# Computed values of bulk modulus, Poisson's ratio and net spin moment per atom: crystals of four elements

The table lists bulk modulus, Poisson's ratio and net spin moment per atom for 6 crystals of four elements, calculated with r2SCAN in the unnamed code. Mean atomic mass: obtained from the formula, not computed. Some of these crystals exist only on paper, and calculations of this kind do not show which of them can be made.

```json
[
  {"crystal": "MnCd2Re5Ge4", "structure": "Cmmm", "bulk modulus (GPa)": 165.9, "Poisson's ratio": 0.28, "mean atomic mass (u)": 125.1, "net moment per atom (μB)": 0.30},
  {"crystal": "Al6Co3PtRu2", "structure": "P4/mmm", "bulk modulus (GPa)": 198.6, "Poisson's ratio": 0.26, "mean atomic mass (u)": 61.3, "net moment per atom (μB)": 0.06},
  {"crystal": "Ba2GaOsO6", "structure": "Fm-3m", "bulk modulus (GPa)": 173.4, "Poisson's ratio": 0.28, "mean atomic mass (u)": 63.1, "net moment per atom (μB)": 0.30},
  {"crystal": "Mn2CdReGe2", "structure": "Cccm", "bulk modulus (GPa)": 111.3, "Poisson's ratio": 0.28, "mean atomic mass (u)": 92.3, "net moment per atom (μB)": 1.19},
  {"crystal": "ScFeBi2O6", "structure": "R3", "bulk modulus (GPa)": 96.6, "Poisson's ratio": 0.32, "mean atomic mass (u)": 61.5, "net moment per atom (μB)": 0.50},
  {"crystal": "Sr2FeRuO6", "structure": "Fm-3m", "bulk modulus (GPa)": 170.3, "Poisson's ratio": 0.27, "mean atomic mass (u)": 42.8, "net moment per atom (μB)": 0.80}
]
```

Of all entries, ScFeBi2O6 has the highest Poisson's ratio, 0.32, and Al6Co3PtRu2 the lowest Poisson's ratio, 0.26. Where the Poisson's ratio is higher, the bulk modulus is mostly lower. The tendency does not hold in every case. Compare Ba2GaOsO6 and Sr2FeRuO6: the former has the higher Poisson's ratio (0.28 against 0.27), but its bulk modulus is higher (173.4 GPa against 170.3 GPa).